## Computed density, formation energy and maximum atomic spin moment across crystals of three elements

Using the unnamed code with PBEsol, the density, formation energy and maximum atomic spin moment were calculated for 12 crystals of three elements, and the table below gives the values. The mean atomic mass follows from the chemical formula alone and is not a result of the calculations.

```
crystal,density (g/cm³),formation energy (eV/atom),max. spin moment of an atom (μB),mean atomic mass (u)
VBe3O4 (Pm-3m),4.049,-1.879,1.745,17.75
Al3FeNi4 (Cmmm),6.691,-0.488,2.594,46.45
Mn2Co3Ni3 (P-4m2),9.184,0.000,2.531,57.84
FeCo2Ni3 (C2/m),9.184,-0.024,2.642,58.30
Ni3Ag4Mo (R3m),10.292,0.303,0.549,87.94
MnCo2Sn3 (Imma),8.594,-0.124,2.541,88.16
Fe6AuPt (P4/mmm),11.970,0.055,2.659,90.89
CoRu2Sn (Pm-3m),11.077,0.200,2.021,94.95
EuCd2As2 (P-3m1),7.304,-0.636,6.766,105.32
LuVCd (Fmm2),9.201,0.158,2.369,112.77
ErNbMo2 (P2/m),10.686,0.275,2.578,113.02
NdCdPd (P-62m),9.053,-0.623,3.365,121.02
```

Among these crystals, the highest formation energy belongs to Ni3Ag4Mo (0.303 eV/atom) and the lowest formation energy to VBe3O4 (-1.879 eV/atom). Where the formation energy is higher, the density is mostly higher too. An exception to the tendency is found in Ni3Ag4Mo and Fe6AuPt, where the formation energy is higher for Ni3Ag4Mo (0.303 eV/atom versus 0.055 eV/atom) while the density of Ni3Ag4Mo is lower (10.292 g/cm³ versus 11.970 g/cm³).